### Basal-plane product of resistivity and mean free path and volume per atom for a set of crystals that contain titanium

The table below lists the basal-plane product of resistivity and mean free path and volume per atom of 11 crystals that contain titanium, calculated with r2SCAN in the unnamed plane-wave code. The mean atomic mass is derived from the formula alone and does not come from the calculations.

| crystal | mean atomic mass (u) | basal-plane product of resistivity and mean free path (×10⁻¹⁶ Ω m²) | volume per atom (Å³) |
|---|---|---|---|
| TiWGe4 (P4/mmm) | 87.04 | 12.915 | 15.413 |
| Ti2Ta2CN (P3m1) | 80.61 | 15.696 | 13.158 |
| Ti2Mo3 (R-3m) | 76.72 | 11.085 | 15.720 |
| Ti3Zn2W (P4/mmm) | 76.37 | 10.704 | 15.637 |
| TiTaAl2 (I4/mmm) | 70.70 | 10.958 | 16.209 |
| Ti2In (I4/mmm) | 70.18 | 9.554 | 18.598 |
| HfTiN2 (R-3m) | 63.59 | 6.788 | 10.609 |
| TiCu (P4/nmm) | 55.71 | 9.758 | 14.106 |
| TiAl2Mo (I4/mmm) | 49.45 | 12.923 | 15.421 |
| Ti2SiN (R3m) | 34.46 | 10.069 | 12.238 |
| Ti2AlC (R3m) | 33.68 | 13.680 | 13.861 |

The basal-plane product of resistivity and mean free path ranges from 6.788 ×10⁻¹⁶ Ω m² for HfTiN2 to 15.696 ×10⁻¹⁶ Ω m² for Ti2Ta2CN. For these crystals, knowing the basal-plane product of resistivity and mean free path gives little indication of the mean atomic mass. A similar basal-plane product of resistivity and mean free path does not imply a similar mean atomic mass: TiWGe4 (12.915 ×10⁻¹⁶ Ω m²) and TiAl2Mo (12.923 ×10⁻¹⁶ Ω m²) have values of the mean atomic mass of 87.04 u and 49.45 u.